### Computed substitution energy and density of states near the Fermi level for a set of chlorine-doped crystals

In what follows, 7 chlorine-doped crystals are compared by their substitution energy and density of states near the Fermi level, all calculated with r2SCAN in the unnamed code.

\begin{tabular}{lrrrr}
\hline
crystal & crystal structure & defect & substitution energy (eV) & DOS within 0.4 eV of the Fermi level (states/eV per atom) \\
\hline
NbS & NiAs type & Cl-doped, cell of 36 atoms & 1.7 & 0.61 \\
La2SeS & P4/mmm & Cl-doped, cell of 32 atoms & 1.1 & 0.58 \\
RuO3 & P6\_322 & Cl-doped, cell of 24 atoms & 0.9 & 0.49 \\
InP & rock salt & Cl-doped, cell of 32 atoms & -2.3 & 0.37 \\
CdCu2SnTe2Se2 & Fmm2 & Cl-doped, cell of 32 atoms & -0.5 & 0.33 \\
Cu4O3 & I4\_1/amd & Cl-doped, cell of 28 atoms & 2.6 & 0.26 \\
Zr2CN & R-3m & Cl-doped, cell of 32 atoms & 1.2 & 0.26 \\
\hline
\end{tabular}

In this table the density of states near the Fermi level and the substitution energy show no clear relation. The defects are neutral, and their energies are for atoms exchanged with the pure elements.